### Computed minimum direct gaps for crystals that contain tin

We calculate minimum direct gaps for 10 crystals that contain tin with sX-LDA, running VASP 6.6.1, and list the results below. The structures come from an earlier relaxation with r2SCAN, a different method from the one used here. Mean atomic mass needs no calculation. The formula fixes it.

```
crystal     structure  minimum direct gap (eV)  mean atomic mass (u)
Si2GeSnO8        Cmmm                     4.47                    31
SiSnPb2P4         I-4                     0.54                    86
BeSnSb2         I-42d                     0.59                    93
BeSnP2          I-42d                     1.39                    47
Ba2SnO4        I4/mmm                     4.47                    65
BeSnAs2         I-42d                     1.27                    69
HfSi2SnO8        Cmmm                     4.55                    40
SiSn6O8         F-43m                     2.19                    58
Si2SnPbO8        Cmmm                     2.61                    43
SiSnPb2As4        I-4                     0.50                   108
```

The table shows the mean atomic mass mostly running against the minimum direct gap: larger minimum direct gap, lower mean atomic mass. Not every pair follows the pattern. For Ba2SnO4 and BeSnP2, the minimum direct gaps are 4.47 eV and 1.39 eV, so Ba2SnO4 has the larger minimum direct gap, yet the mean atomic masses are 65 u and 47 u, and the mean atomic mass of Ba2SnO4 is the higher one. For the 5 entries that contain oxygen, the mean minimum direct gap comes to 3.66 eV. The other entries give 0.86 eV. For the minimum direct gap, HfSi2SnO8 leads the table with 4.55 eV, and SiSnPb2As4 comes last with 0.50 eV.